For 7 crystals of three elements, the table gives the minimum direct gap, volume per atom, formation energy and density as calculated with r2SCAN+SOC in the unnamed plane-wave code.

```
crystal  structure  minimum direct gap (eV)  volume per atom (Å³)  formation energy (eV/atom)  density (g/cm³)
YSc2N3      P2_1/m                      0.4                 12.48                      -2.071              4.9
VAg3Te4      P-43m                      0.8                 32.85                      -0.199              5.6
ScCuTe2      I-42d                      1.3                 30.39                      -0.751              5.0
GaAlN2      P4/mmm                      2.9                  8.83                      -0.785              5.9
Mg3SeS2       Imm2                      3.6                 23.83                      -1.594              2.5
LiGaS2       I-42d                      3.6                 19.98                      -1.214              2.9
Si5SnN8         Pm                      3.7                 11.30                      -0.935              3.9
```

On the whole, the crystals with the higher formation energy also have the higher density. Compare LiGaS2 and YSc2N3. The formation energy of LiGaS2 is higher, -1.214 eV/atom against -2.071 eV/atom, but its density is lower: 2.9 g/cm³ against 4.9 g/cm³.